# Calculated outward shift of the neighbours, maximum shift of a host atom and defect formation energy for point defects in crystals that contain nitrogen

For 9 point defects in crystals that contain nitrogen, the outward shift of the neighbours, maximum shift of a host atom and defect formation energy were calculated at the PET-OMat-S+D3(BJ) level using UPET. The results are collected in the following table.

| crystal | crystal structure | defect | mean outward shift of neighbours (Å) | max. shift of a host atom (Å) | defect formation energy (eV) |
|---|---|---|---|---|---|
| ScAlN2 | P4/mmm | N vacancy (next to 2 Al and 4 Sc), cell of 31 atoms | 0.030 | 0.1 | 3.865 |
| Si2GeN4 | Pm | N vacancy (site 6 of 8), cell of 27 atoms | 0.000 | 0.1 | 5.270 |
| ScAlInN3 | P3m1 | N vacancy (next to 3 In and 3 Sc), cell of 23 atoms | -0.010 | 0.1 | 2.720 |
| LaY3N4 | Cmmm | N vacancy (next to 1 La and 5 Y), cell of 31 atoms | 0.101 | 0.1 | 3.299 |
| Sc3InN4 | Cmmm | Sc vacancy (site 2 of 2), cell of 31 atoms | 0.133 | 0.1 | 9.422 |
| AlBPN | R3m | Al-on-P antisite, cell of 28 atoms | 0.144 | 0.2 | 4.016 |
| YSc2InN4 | I-4m2 | Sc vacancy (site 2 of 2), cell of 31 atoms | 0.174 | 0.2 | 9.052 |
| AlGaInN3 | P3m1 | Ga vacancy, −1.5% biaxial strain in the (0001) plane, cell of 23 atoms | 0.205 | 0.2 | 7.026 |
| LiH2N | I-4 | Li vacancy (14-fold site), cell of 31 atoms | -0.176 | 0.7 | 3.210 |

The outward shift of the neighbours ranges from -0.176 Å for the Li vacancy in LiH2N to 0.205 Å for the Ga vacancy in AlGaInN3. In general, the larger the outward shift of the neighbours, the higher the defect formation energy, although the trend is not strict. Compare the N vacancy in LaY3N4 and the N vacancy in Si2GeN4: the outward shift of the neighbours is 0.101 Å for the N vacancy in LaY3N4 and 0.000 Å for the N vacancy in Si2GeN4, so the N vacancy in LaY3N4 has the larger outward shift of the neighbours. Its defect formation energy, however, is lower: 3.299 eV against 5.270 eV. Averaged over the 4 crystals that contain indium, the outward shift of the neighbours is 0.126 Å, compared with 0.020 Å for the remaining crystals.

All defects are taken as neutral. Their energies are given for exchange of atoms with the pure elements.